## Calculated density and volume per atom of crystals of three elements

The table below lists the density and volume per atom of 15 crystals of three elements, which I calculated with PBE in VASP. The mean atomic mass in the table is not a result of the calculations. It follows directly from the formula.

```
crystal           density (g/cm³)  volume per atom (Å³)  mean atomic mass (u)
Hf2SnTe6 (R-3)                6.7                 33.93                137.92
CsNiSn (P4/mmm)               5.3                 32.11                103.44
ScSbS3 (P4/mmm)               2.8                 30.72                 52.58
TiPdSe4 (I4/mmm)              5.3                 24.67                 78.36
K2Ru2B (R-3m)                 4.1                 23.83                 58.23
Ti2PTe2 (P-3m1)               5.5                 23.23                 76.38
Ca3GeN (Pm-3m)                3.1                 22.45                 41.37
Y2Si3O (P-3m1)                4.5                 17.11                 46.34
TaW6Ge (P4mm)                17.4                 16.22                169.58
PdIrSi4 (F-43m)               8.0                 14.23                 68.50
Ti3SnO8 (P-4m2)               4.4                 12.36                 32.53
BSi2N (P-4m2)                 3.0                 11.10                 20.25
Al15N15O (Cm)                 3.1                 10.98                 20.35
BeAg2F6 (Fm-3m)               5.7                 10.91                 37.64
MgTiF4 (P4/mmm)               3.8                 10.74                 24.69
```

Of the crystals in the table, Hf2SnTe6 has the largest volume per atom (33.93 Å³) and MgTiF4 the smallest (10.74 Å³). Where the volume per atom is larger, the mean atomic mass is mostly higher as well. Compare ScSbS3 and TaW6Ge. The volume per atom is 30.72 Å³ for ScSbS3 and 16.22 Å³ for TaW6Ge, the mean atomic mass 52.58 u and 169.58 u. Here the crystal with the larger volume per atom has the lower mean atomic mass, contrary to the trend. If I average the volume per atom over the 3 crystals that contain tin, I get 26.13 Å³. For the rest the mean is 18.02 Å³.

With PBE, volumes tend to come out slightly larger than measured ones, which makes the densities slightly too low.